Calculated with SevenNet-0+D3(BJ) in SevenNet, the formation energy and mean nearest-neighbour distance of 12 crystals of space group Cm are listed here.

```
crystal         formation energy (eV/atom)  mean nearest-neighbour distance (Å)
ZrTa2HgO8                            -2.51                                 2.00
Ga4GeSb2Te                           -0.09                                 2.56
Al2Ga2SbAs3                          -0.31                                 2.47
LaSc3Bi2O9                           -2.76                                 2.15
ScAl2GaO6                            -2.87                                 1.89
SrHfTa2O8                            -3.10                                 1.98
ZrTi3S4O4                            -2.15                                 2.03
Zn3CdO4                              -1.35                                 2.01
La2SiGeO7                            -2.98                                 1.82
Ga4SeS3                              -0.68                                 2.36
Sn3Se4S2                             -0.45                                 2.66
Na3LiTa2Nb2O12                       -2.43                                 1.95
```

A larger mean nearest-neighbour distance tends to go with a higher formation energy, though not without exceptions. The tendency fails for LaSc3Bi2O9 and Zn3CdO4: mean nearest-neighbour distance 2.15 Å against 2.01 Å, formation energy -2.76 eV/atom against -1.35 eV/atom. The crystal with the larger mean nearest-neighbour distance, LaSc3Bi2O9, has the lower formation energy. Formation energy values of -3.10 eV/atom for SrHfTa2O8 and -2.87 eV/atom for ScAl2GaO6 give another exception: the formation energy of SrHfTa2O8 is lower, although its mean nearest-neighbour distance is larger (1.98 Å against 1.89 Å). Mean nearest-neighbour distance ranges from 1.82 Å for La2SiGeO7 to 2.66 Å for Sn3Se4S2.